# Density, formation energy and volume per atom of crystals of space group I4_1/amd

Below are 6 crystals of space group I4_1/amd with their density, formation energy and volume per atom. We computed them with MACE-MPA-0, using MACE. The column with mean atomic mass needs no calculation. The formula fixes it.

```
crystal	mean atomic mass (u)	density (g/cm³)	formation energy (eV/atom)	volume per atom (Å³)
Al2Cu	39.2	4.3	-0.11	15.086
YInN2	57.9	6.9	-0.73	13.949
BaCu2O2	59.3	5.8	-1.43	16.880
SrCu2O2	49.3	5.4	-1.48	15.076
CaCu2O2	39.8	4.9	-1.51	13.590
YPO4	30.6	4.1	-3.20	12.373
```

In most cases, the crystal with the higher mean atomic mass also has the higher density. Compare BaCu2O2 and YInN2. BaCu2O2 has a higher mean atomic mass (59.3 u, against 57.9 u for YInN2), but a lower density (5.8 g/cm³, against 6.9 g/cm³). BaCu2O2 has heavier atoms but is less dense than YInN2. The reason is that its atoms take up more room: 16.880 Å³ per atom against 13.949 Å³. Density is mean atomic mass over volume per atom. The density is highest for YInN2, with 6.9 g/cm³, and lowest for YPO4, with 4.1 g/cm³. Replacing one element by the next in its group raises the density each time (CaCu2O2 4.9 g/cm³, SrCu2O2 5.4 g/cm³, BaCu2O2 5.8 g/cm³).